Quasiparticle mass enhancement and Sommerfeld coefficient for crystals that contain tantalum

This table collects calculated quasiparticle mass enhancement and Sommerfeld coefficient for 8 crystals that contain tantalum, obtained with PBEsol+DMFT as implemented in w2dynamics. Geometries come from an earlier relaxation with PBEsol. DMFT describes the paramagnet at 600 K.

| crystal | mass enhancement | Sommerfeld coefficient γ (mJ/(K²·mol of atoms)) |
|---|---|---|
| ZrTaV4 (I-4m2) | 1.205 | 7.2 |
| ZrTaV4 (Pmma) | 1.201 | 5.3 |
| ZrTaV4 (I2_12_12_1) | 1.196 | 4.8 |
| TaAlCoIr (P4mm) | 1.170 | 1.5 |
| TaV3C4 (Pm-3m) | 1.191 | 1.5 |
| TiTaVC3 (Imm2) | 1.146 | 1.0 |
| Ta3NbN2 (P3m1) | 1.026 | 0.8 |
| Ta3V2N5 (P-6m2) | 1.183 | 0.2 |

Where the quasiparticle mass enhancement is larger, the Sommerfeld coefficient is in most cases larger too. This does not hold for Ta3V2N5 and TiTaVC3. The quasiparticle mass enhancement of Ta3V2N5 is larger (1.183 against 1.146), while its Sommerfeld coefficient is smaller (0.2 mJ/(K²·mol of atoms) against 1.0 mJ/(K²·mol of atoms)). With almost equal quasiparticle mass enhancement, 1.196 for ZrTaV4 (I2_12_12_1) and 1.191 for TaV3C4, the two differ clearly in Sommerfeld coefficient: 4.8 mJ/(K²·mol of atoms) against 1.5 mJ/(K²·mol of atoms).